### Computed minimum direct gap, electron affinity and surface energy of films that contain selenium

The table lists minimum direct gap, electron affinity and surface energy for 13 films that contain selenium. All values were calculated with LDA in Quantum ESPRESSO.

```json
[
  {"crystal": "Bi2SeO2(101)", "crystal structure": "I4/mmm", "film": "11.0 Å", "minimum direct gap (eV)": 1.41, "electron affinity (eV)": 3.482, "surface energy (J/m²)": 0.6},
  {"crystal": "Mg4Se3S(11-20)", "crystal structure": "R3m", "film": "6.2 Å", "minimum direct gap (eV)": 2.62, "electron affinity (eV)": 3.537, "surface energy (J/m²)": 0.6},
  {"crystal": "Zn4CdSe5(100)", "crystal structure": "I-4m2", "film": "4.0 Å", "minimum direct gap (eV)": 2.03, "electron affinity (eV)": 3.743, "surface energy (J/m²)": 0.4},
  {"crystal": "Zn3SeS2(010)", "crystal structure": "Cc", "film": "11.4 Å", "minimum direct gap (eV)": 2.13, "electron affinity (eV)": 3.904, "surface energy (J/m²)": 0.6},
  {"crystal": "YAgSe2(11-20)", "crystal structure": "P3m1", "film": "4.1 Å", "minimum direct gap (eV)": 1.89, "electron affinity (eV)": 3.918, "surface energy (J/m²)": 0.6},
  {"crystal": "Zn5TeSe4(11-20)", "crystal structure": "R3m", "film": "6.0 Å", "minimum direct gap (eV)": 1.81, "electron affinity (eV)": 4.000, "surface energy (J/m²)": 0.5},
  {"crystal": "PbSe(110)", "crystal structure": "rock salt", "film": "17.4 Å", "minimum direct gap (eV)": 0.56, "electron affinity (eV)": 4.243, "surface energy (J/m²)": 0.5},
  {"crystal": "BiSeI(010)", "crystal structure": "Pnma", "film": "6.3 Å", "minimum direct gap (eV)": 1.25, "electron affinity (eV)": 4.455, "surface energy (J/m²)": 0.5},
  {"crystal": "Sc2GeTe3Se(010)", "crystal structure": "Imm2", "film": "5.7 Å", "minimum direct gap (eV)": 0.88, "electron affinity (eV)": 4.458, "surface energy (J/m²)": 0.4},
  {"crystal": "Hg2TeSe(11-20)", "crystal structure": "P3m1", "film": "6.6 Å", "minimum direct gap (eV)": 1.01, "electron affinity (eV)": 4.479, "surface energy (J/m²)": 0.2},
  {"crystal": "GaCu2BSe4(100)", "crystal structure": "I-4", "film": "5.3 Å", "minimum direct gap (eV)": 0.90, "electron affinity (eV)": 5.033, "surface energy (J/m²)": 0.9},
  {"crystal": "PdPtSe2S2(010)", "crystal structure": "P2_1/c", "film": "5.6 Å", "minimum direct gap (eV)": 0.39, "electron affinity (eV)": 5.136, "surface energy (J/m²)": 1.0},
  {"crystal": "TaSeN(010)", "crystal structure": "P2_1/c", "film": "5.7 Å", "minimum direct gap (eV)": 0.43, "electron affinity (eV)": 5.796, "surface energy (J/m²)": 1.1}
]
```

For the minimum direct gap, PdPtSe2S2(010) marks the low end of the table and Mg4Se3S(11-20) the high end. The minimum direct gap and the electron affinity tend to move in opposite directions. Zn3SeS2(010) and Bi2SeO2(101) go against the tendency. The minimum direct gap is larger for Zn3SeS2(010), at 2.13 eV against 1.41 eV. Its electron affinity is still larger, at 3.904 eV against 3.482 eV. Hg2TeSe(11-20) likewise runs against the tendency when compared with PbSe(110). The minimum direct gap of Hg2TeSe(11-20) is 1.01 eV, which is larger than the 0.56 eV of PbSe(110). Its electron affinity, however, is 4.479 eV and thus larger than 4.243 eV. Averaged over the 3 crystals that contain zinc, the minimum direct gap is 1.99 eV. The remaining crystals give 1.13 eV.